The lattice parameter a and formation energy of crystals of space group P3m1 that contain phosphorus

Calculations with rVV10, performed in VASP, provide the lattice parameter a and formation energy of 9 crystals of space group P3m1 that contain phosphorus, which are shown in the table. The mean atomic mass is derived from the composition given by the formula, not from any calculation.

| crystal | mean atomic mass (u) | a (Å) | formation energy (eV/atom) |
|---|---|---|---|
| Mn2PCl | 44.08 | 3.8995 | -0.25 |
| Ga2PN | 46.11 | 3.5742 | -0.20 |
| Bi5PTe3Se3 | 141.30 | 4.3263 | -0.23 |
| AlGaSbP | 62.36 | 4.1626 | -0.22 |
| AlBP2 | 24.93 | 3.4098 | 0.01 |
| Al2InP3 | 43.62 | 3.5917 | 0.12 |
| Al2PN | 24.74 | 3.5002 | -0.76 |
| Mn2PI | 66.94 | 4.0190 | -0.10 |
| B2PN | 16.65 | 2.9126 | -0.27 |

As a rule, though not without exceptions, the crystals whose lattice parameter a is larger are also those whose mean atomic mass is higher. Not every pair follows this rule. With 3.8995 Å against 3.5742 Å, Mn2PCl has a larger lattice parameter a than Ga2PN, but its mean atomic mass is lower: 44.08 u compared with 46.11 u. A clear trend appears in the series B2PN 2.9126 Å, Al2PN 3.5002 Å, Ga2PN 3.5742 Å. Here a single element moves down its group, and the lattice parameter a becomes larger each time.